The table below lists bulk modulus and minimum optical phonon frequency for 11 crystals that contain cadmium, all calculated with WC in SIESTA 5.4.2.

```
crystal	structure	bulk modulus (GPa)	min. optical phonon at Γ (cm⁻¹)
CdS	wurtzite	69	42.0
Cd2PbSe2S	P-3m1	70	62.5
Mg5Cd3Se8	P222	53	43.6
Zn3CdO4	Amm2	138	49.1
HgCdSe2	P-4m2	54	25.7
Zn3CdSeS3	P3m1	68	29.3
ZnCdO2	P-4m2	127	85.8
CdHgSeS	P3m1	59	25.9
CaCdPF	P4/nmm	66	66.2
HfCdN2	I4_1/amd	190	-52.7
Ti2CdPb	Pmmm	102	71.5
```

No clear relation between bulk modulus and minimum optical phonon frequency appears in this table. The bulk modulus ranges from 53 GPa for Mg5Cd3Se8 to 190 GPa for HfCdN2.

In the phonon table, a negative frequency denotes an imaginary mode. Such a mode shows that the structure is not stable in this form.